### Films that contain magnesium and their ionisation energy, electron affinity and minimum direct gap

Below you will find 13 films that contain magnesium. Their ionisation energy, electron affinity and minimum direct gap were computed with PBE0@PBE in GPAW. Structure relaxation was done beforehand, using PBE.

\begin{tabular}{lrrrrr}
\hline
crystal & crystal structure & film & ionisation energy (eV) & electron affinity (eV) & minimum direct gap (eV) \\
\hline
BaMg2P2(11-20) & P-3m1 & 8.8 Å & 4.9 & 2.0 & 2.85 \\
Mg2PBr(11-20) & R3m & 12.7 Å & 6.0 & 3.6 & 2.41 \\
Mg3CdO4(010) & C2/m & 7.7 Å & 6.2 & 3.2 & 2.99 \\
MgO(110) & rock salt & 9.0 Å & 6.4 & 2.1 & 4.34 \\
MgTe(10-10) & P6\_3mc & 12.0 Å & 6.5 & 3.1 & 3.38 \\
Mg3TeSeS(11-20) & P3m1 & 6.4 Å & 6.5 & 2.7 & 3.83 \\
Mg2CdO3(010) & Immm & 4.5 Å & 6.6 & 2.8 & 3.85 \\
MgZnO2(11-20) & R-3m & 6.1 Å & 6.7 & 3.2 & 3.46 \\
MgZnSe2(10-10) & P6\_3mc & 10.8 Å & 6.9 & 3.4 & 3.42 \\
MgZn3Se2S2(11-20) & P3m1 & 10.0 Å & 7.0 & 3.1 & 3.88 \\
MgZnSeS(11-20) & P3m1 & 12.1 Å & 7.1 & 3.1 & 4.05 \\
MgSiO3(10-11) & R-3 & 7.9 Å & 7.3 & 1.7 & 5.57 \\
CsMgCl3(11-20) & – & 7 Å, Cl at the surface & 8.2 & 1.4 & 6.74 \\
\hline
\end{tabular}

If you compare pairs of crystals, the one with the higher ionisation energy mostly also has the larger minimum direct gap. Compare MgZnSe2(10-10) with MgO(110): MgZnSe2(10-10) has a higher ionisation energy (6.9 eV versus 6.4 eV), and still its minimum direct gap of 3.42 eV is smaller than the 4.34 eV of MgO(110).